We calculated the defect formation energy, density of states near the Fermi level and outward shift of the neighbours of 9 point defects in crystals that contain sulfur. The method was PBEsol, and the program was the unnamed code.

| crystal | crystal structure | defect | defect formation energy (eV) | DOS within 0.4 eV of the Fermi level (states/eV per atom) | mean outward shift of neighbours (Å) |
|---|---|---|---|---|---|
| In2Co3S2 | R-3m | In-on-Co antisite, cell of 28 atoms | 1.7 | 0.548 | 0.5 |
| TaAgS3 | Cmcm | Ta vacancy, cell of 29 atoms | 5.7 | 0.323 | 0.1 |
| NbW2S6 | – | S-on-W antisite (site 1 of 2), sheet, cell of 27 atoms | 4.8 | 0.425 | 0.1 |
| ZnCuS2 | P3m1 | Zn-on-Cu antisite, +2% biaxial strain in the (0001) plane, cell of 36 atoms | -1.3 | 0.468 | 0.1 |
| LaS | rock salt | S vacancy, cell of 31 atoms | 4.9 | 0.601 | 0.0 |
| Co5NiS8 | F-43m | Co vacancy (6-fold site), cell of 27 atoms | 2.6 | 0.597 | 0.0 |
| NbWSe2S2 | – | Se-on-S antisite (next to 1 Nb and 2 W), sheet, cell of 36 atoms | 0.4 | 0.478 | 0.0 |
| Ga2In2Te5S | Cm | Ga vacancy (site 2 of 2), cell of 29 atoms | 1.4 | 0.211 | -0.1 |
| MnCdSeS | R3m | S vacancy, cell of 31 atoms | 2.6 | 0.267 | -0.2 |

Of all crystals listed, the Ta vacancy in TaAgS3 has the highest defect formation energy (5.7 eV). The Zn-on-Cu antisite in ZnCuS2 has the lowest defect formation energy (-1.3 eV). Within this set, the density of states near the Fermi level does not follow the defect formation energy in any evident way.